**Crystals that contain lead: minimum optical phonon frequency, transverse speed of sound and longitudinal speed of sound**

The table holds minimum optical phonon frequency, transverse speed of sound and longitudinal speed of sound for 9 crystals that contain lead. The values come from SevenNet-0+D3(BJ) calculations run in SevenNet.

```
crystal    structure  min. optical phonon at Γ (cm⁻¹)  transverse speed of sound (km/s)  longitudinal speed of sound (km/s)
K2GePbO4          C2                            52.91                              1.69                                3.31
In2Pb2O5        Ima2                            47.47                              1.89                                3.71
ScTaPb2O6       Amm2                            43.32                              2.30                                4.45
NbAlPb2O6       Pmm2                            38.40                              2.84                                5.20
Sr2SnPbO6       C2/m                            56.62                              2.67                                5.27
SiSnPb2O8       Cmm2                            42.18                              2.96                                5.56
TaPbSbO6       F-43m                           −82.39                              2.74                                5.76
SrZr2PbO6       Cmmm                           −90.32                              3.46                                6.26
ZrAl2PbO6     P4/mmm                          −220.52                              3.80                                6.95
```

The highest minimum optical phonon frequency in the table belongs to Sr2SnPbO6 (56.62 cm⁻¹), the lowest to ZrAl2PbO6 (−220.52 cm⁻¹). As a rule, a higher transverse speed of sound goes with a lower minimum optical phonon frequency, though not in every case. Compare Sr2SnPbO6 with In2Pb2O5: transverse speed of sound 2.67 km/s against 1.89 km/s, minimum optical phonon frequency 56.62 cm⁻¹ against 47.47 cm⁻¹. The transverse speed of sound of Sr2SnPbO6 is higher, yet its minimum optical phonon frequency is higher. In the table, a negative phonon frequency stands for an imaginary one, and any imaginary frequency means the structure is unstable as given.